Using GPAW at the PBE level, we obtain the work function, surface energy and mean nearest-neighbour distance for 8 films with (111) faces. The table below summarizes them.

```
crystal,crystal structure,film,work function (eV),surface energy (J/m²),mean nearest-neighbour distance (Å)
Pd(111),fcc,11.2 Å,5.2,1.40,2.782
Au(111),fcc,16.8 Å,5.1,0.70,2.952
Co(111),fcc,6.1 Å,5.0,2.16,2.466
TaCo3(111),Cu3Au type,8.4 Å,4.9,2.76,2.507
Pd3Sn(111),Cu3Au type,4.7 Å,4.9,1.11,2.798
CeB6(111),Pm-3m,7.1 Å,4.1,1.56,1.810
Al(111),fcc,7.0 Å,3.9,0.80,2.853
K(111),bcc,13.6 Å,2.2,0.14,4.454
```

The mean nearest-neighbour distance spans a range from 1.810 Å for CeB6(111) to 4.454 Å for K(111). As a rule, though not without exception, the crystals with the larger mean nearest-neighbour distance show the lower surface energy. One exception concerns TaCo3(111) and CeB6(111): TaCo3(111) has the larger mean nearest-neighbour distance, 2.507 Å compared with 1.810 Å, but its surface energy, 2.76 J/m², is higher than the 1.56 J/m² of CeB6(111).